**Density and volume per atom of crystals that contain selenium**

The density and volume per atom shown below for 11 crystals that contain selenium were calculated with PBEsol, with every run done in VASP. Whether all of these crystals can be made is not something calculations of this kind can answer. Some of them exist only on paper.

```
crystal        structure  density (g/cm³)  volume per atom (Å³)
Cd3TeSe2          I4/mmm              7.2                 24.01
Sb2Se3              Immm              6.4                 24.99
Sn3TeSe2            P2/m              6.4                 27.94
In2CdSe4           I-42m              5.6                 28.00
ScSbSe3               Cc              5.1                 26.34
Sb4SeS3I4             Pm              5.0                 32.48
AlAgSiTeSe3           P1              4.9                 25.30
Zn2SeS                Cm              4.8                 20.79
AlGa3Te2Se2S2         P1              4.5                 26.53
ZrSe2              I-42d              4.4                 31.32
LiAlSe2           Pna2_1              3.5                 23.01
```

Knowing the density of a crystal in this set tells us little about its volume per atom. The relation we use throughout is simple: density is the mean atomic mass divided by the volume per atom, times 1.6605 when the mass is in u, the volume in Å³ and the density in g/cm³. The highest density in the table, 7.2 g/cm³, is found for Cd3TeSe2. At the other end, LiAlSe2 has the lowest density, 3.5 g/cm³.